### Results: longitudinal speed of sound and formation energy for crystals of three elements

For 19 crystals of three elements I calculated the longitudinal speed of sound and formation energy with WC, using SIESTA. The results are in the table.

\begin{tabular}{lrr}
\hline
crystal & longitudinal speed of sound (km/s) & formation energy (eV/atom) \\
\hline
In2BrCl (R-3m) & 2.7 & -0.8377 \\
MgHgTe2 (P3m1) & 3.0 & -0.4814 \\
InAu2Sn (P-6m2) & 3.1 & -0.1417 \\
Hg4Te3S (P-43m) & 3.1 & -0.1819 \\
Cd3TeS2 (I-4m2) & 3.7 & -0.5114 \\
BaCu2Se2 (I4/mmm) & 3.8 & -0.9211 \\
ZnHgS2 (P6\_3mc) & 3.8 & -0.5270 \\
BaLi2Se2 (I4/mmm) & 4.1 & -1.6798 \\
InAgS2 (I-42d) & 4.1 & -0.4805 \\
KNa2Cl3 (Immm) & 4.2 & -2.0151 \\
InAgS2 (R-3m) & 4.3 & -0.4474 \\
Sr3PbO4 (Pm-3m) & 5.2 & -2.5266 \\
LiBeAs (P4/nmm) & 5.7 & -0.4939 \\
NbWSi (P-62m) & 6.1 & -0.4747 \\
SrLi4N2 (I4\_1/amd) & 6.4 & -0.6489 \\
Mg8SiGe3 (Pm-3m) & 6.5 & -0.2727 \\
Y2GaN3 (I4/mmm) & 7.1 & -1.4117 \\
ScGaO3 (R-3c) & 7.4 & -2.7173 \\
CaAl2C2 (P2/m) & 8.1 & 0.1635 \\
\hline
\end{tabular}

The longitudinal speed of sound ranges from 2.7 km/s for In2BrCl to 8.1 km/s for CaAl2C2. Set side by side, the formation energies and longitudinal speeds of sound of these crystals show no clear pattern. The 3 crystals that contain tellurium have a mean longitudinal speed of sound of 3.3 km/s, the others one of 5.2 km/s.